# Lattice parameter a and effective hole mass, computed for crystals of space group P3m1 that contain sulfur

SIESTA calculations with PBE supplied the lattice parameter a and effective hole mass of the 9 crystals of space group P3m1 that contain sulfur tabulated below. The column of mean atomic masses is taken from the formulas and not from the calculations.

| crystal | a (Å) | mean atomic mass (u) | hole mass (mₑ) |
|---|---|---|---|
| Zn4Te2SeS | 4.1621 | 78 | 0.25 |
| CdZnS2 | 3.9939 | 60 | 0.41 |
| Zn5Cd3S8 | 3.9549 | 58 | 0.57 |
| Mg2Cd2SeS3 | 4.1932 | 56 | 0.44 |
| Mg3CdSe2S2 | 4.1911 | 51 | 0.58 |
| Mg2Zn4SeS5 | 3.9373 | 46 | 0.65 |
| Be3CdSe2S2 | 3.6887 | 45 | 0.68 |
| Mg5Cd3S8 | 4.1105 | 45 | 0.61 |
| Mg6TeSeS4 | 4.1850 | 40 | 0.48 |

A larger effective hole mass goes, on the whole, with a lower mean atomic mass. Mg2Zn4SeS5 runs against this tendency: its effective hole mass of 0.65 mₑ is larger than that of Mg6TeSeS4 (0.48 mₑ), yet its mean atomic mass, 46 u, is higher than the 40 u of Mg6TeSeS4.

Calculations of this kind do not show whether all of these crystals can be made, and some exist only on paper.